Sheets that contain sulfur: calculated band gap and layer spacing

Below are the band gap and layer spacing for 9 sheets that contain sulfur. All values come from PBEsol+D3 calculations that I ran in SIESTA.

| crystal | form | band gap (eV) | layer spacing (Å) |
|---|---|---|---|
| Ga4SeS3 | 2 layers | 1.959 | 7.66 |
| InS | 2 layers | 1.895 | 4.27 |
| Ga2SeS | turned 180°, S over a hollow | 1.738 | 7.65 |
| Al2SeS | 3 layers | 1.421 | 7.98 |
| In3Se2S | 2 layers | 1.177 | 8.09 |
| In4Se3S | 2 layers | 1.174 | 8.27 |
| SnS2 | 4 layers | 0.899 | 5.64 |
| SiPbCS | 2 layers | 0.314 | 7.86 |
| Sn4Te3SeS4 | 2 layers | 0.000 | 5.99 |

Knowing the band gap of a crystal in this set tells me little about its layer spacing. Crystals that contain selenium (6 of them) average 7.61 Å in layer spacing, while the remaining ones average 5.92 Å. No crystal in the table exceeds In4Se3S in layer spacing (8.27 Å), and none falls below InS (4.27 Å).